**Crystals of space group C2/m: band gaps**

Using VASP with HSEsol, we calculated the band gaps for 8 crystals of space group C2/m. The table shows what came out. All structures used here had first been relaxed with PBEsol. The mean atomic mass simply follows from each formula and does not come from the calculations.

```
crystal    band gap (eV)  mean atomic mass (u)
Pb4TeSe3            0.73                149.16
K3LaY2Te6           1.97                 99.97
Mn5Se8              0.00                 69.73
Y6ScGaN8            1.22                 47.51
TiO2                4.27                 26.62
NaAgH2F4            4.44                 26.11
LiCuO2              2.22                 25.62
Ti3SiO8             2.93                 24.97
```

Crystals with a higher mean atomic mass mostly have a smaller band gap. Not every pair fits. TiO2 has a mean atomic mass of 26.62 u and LiCuO2 one of 25.62 u, so the mean atomic mass of TiO2 is higher, but the band gap of TiO2 is larger: 4.27 eV, compared with 2.22 eV for LiCuO2. The band gap spans from 0.00 eV for Mn5Se8 to 4.44 eV for NaAgH2F4.